### Mean nearest-neighbour distances for a set of crystals of three elements

In UPET, we ran PET-OMAD-S calculations on 13 crystals of three elements. The table holds the resulting mean nearest-neighbour distances. The column with the mean atomic mass was not calculated in the simulations but taken from the formula of each crystal.

| crystal | mean nearest-neighbour distance (Å) | mean atomic mass (u) |
|---|---|---|
| AlBiS3 (R3c) | 2.46 | 66.43 |
| Ni4Si5Ge3 (P-43m) | 2.37 | 49.42 |
| Ag2GeS3 (Imm2) | 2.32 | 64.09 |
| ScZn2Au (Heusler) | 2.73 | 93.17 |
| SiGeSn (P-3m1) | 2.46 | 73.14 |
| LuYO3 (P6_3/mmc) | 2.20 | 62.37 |
| In4AsN3 (Pm-3m) | 2.49 | 72.03 |
| BaAl2Ga2 (I4/mmm) | 2.82 | 66.15 |
| In5Au6Bi (R32) | 2.78 | 163.74 |
| Al2Ga3P5 (Imm2) | 2.36 | 41.80 |
| TiTaRe2 (P2/m) | 2.67 | 150.31 |
| CdHg5Te6 (P31m) | 2.82 | 156.75 |
| NaInSe2 (I4/mcm) | 2.78 | 73.94 |

On the whole, the mean atomic mass rises with the mean nearest-neighbour distance: where the mean nearest-neighbour distance is larger, the mean atomic mass is mostly higher too. One exception is BaAl2Ga2, whose mean nearest-neighbour distance of 2.82 Å is larger than the 2.67 Å of TiTaRe2, whilst its mean atomic mass, 66.15 u, is lower than 150.31 u.